# Computed maximum gap near the Fermi level and maximum atomic spin moment for point defects in crystals that contain silicon

We calculate maximum gap near the Fermi level and maximum atomic spin moment for 18 point defects in crystals that contain silicon with r2SCAN, running the unnamed code, and list the results below.

```
crystal	crystal structure	defect	max. gap near the Fermi level (eV)	max. spin moment of an atom (μB)
HfSiO4	I4_1/amd	V-doped, cell of 48 atoms	2.94	0.8
Mg2SiO4	Cmc2_1	B-doped, cell of 42 atoms	4.08	0.6
Si5GeN8	I-4	10% Al	3.84	0.1
Y2Si2O7	C2/m	Sr-doped, cell of 33 atoms	5.30	0.2
Li2SiO3	Cmc2_1	Li-on-Si antisite, cell of 48 atoms	4.44	1.0
MgSiN2	Pna2_1	6.25% Se	2.60	0.1
Si2N2O	Cmc2_1	25% Sb	2.40	0.3
ZnAg2SiTe4	I-4	20% Sb	0.46	0.1
SiGeSn2O8	P2	Sn vacancy (site 1 of 2), cell of 47 atoms	2.03	0.7
In2Si2O7	C2/m	Ag-doped, cell of 33 atoms	2.30	0.8
Ni2SiO4	spinel	Nb-doped, cell of 28 atoms	2.02	1.7
SiN2	Pa-3	Rh-doped, cell of 48 atoms	3.61	0.4
SiO2	I-42d	25% Bi	4.02	0.3
MgSiO3	C2/c	B-doped, cell of 40 atoms	4.79	0.6
K6Si2O7	P2_1/c	K vacancy (site 1 of 3), cell of 29 atoms	4.25	0.1
Si3N4	P31c	Au-doped, cell of 28 atoms	2.10	0.4
SnSiO4	Cmmm	Cr-doped, cell of 24 atoms	1.49	1.8
ZnSiN2	Pna2_1	Ag-doped, cell of 32 atoms	2.69	0.3
```

We find no clear link between the maximum atomic spin moment and the maximum gap near the Fermi level for these crystals. Sr-doped Y2Si2O7 has the largest maximum gap near the Fermi level in the table, at 5.30 eV, and ZnAg2SiTe4 with 20% Sb the smallest, at 0.46 eV.